Here we look at 14 crystals that contain magnesium. For each one, the minimum direct gap, volume per atom and formation energy were computed with TM, using VASP, and the results are collected in the table.

```
crystal	structure	minimum direct gap (eV)	volume per atom (Å³)	formation energy (eV/atom)
La2MgHfO6	R-3	4.7	12.94	-3.49
La2MgTiO6	R-3	3.4	12.13	-3.42
La2MgSiO6	R-3	4.0	11.02	-3.35
La2MgGeO6	R-3	4.5	11.72	-3.03
MgWO4	P2/c	3.4	10.96	-2.48
MgS	wurtzite	3.7	22.35	-1.48
MgHgSe2	P-4m2	0.6	27.53	-0.67
MgZrAlIr	F-43m	1.5	16.37	-0.62
MgTiGaIr	F-43m	1.2	14.80	-0.58
MgZrInIr	F-43m	1.4	17.72	-0.51
Mg2GaAgTe4	I-42m	1.6	31.48	-0.49
MgCuP	P4/nmm	0.7	14.60	-0.44
MgSiAs2	I-42d	1.1	23.10	-0.30
MgZrTlIr	F-43m	1.1	18.06	-0.28
```

Of all the crystals listed, MgZrTlIr has the highest formation energy and La2MgHfO6 the lowest formation energy, with -0.28 eV/atom and -3.49 eV/atom. As a rough rule, crystals with a higher formation energy tend to have a smaller minimum direct gap. Not every pair follows this rule. Mg2GaAgTe4 has a higher formation energy than MgHgSe2 (-0.49 eV/atom against -0.67 eV/atom), yet its minimum direct gap is larger: 1.6 eV against 0.6 eV. The 5 crystals that contain oxygen have a mean formation energy of -3.15 eV/atom. For the others the mean is -0.60 eV/atom.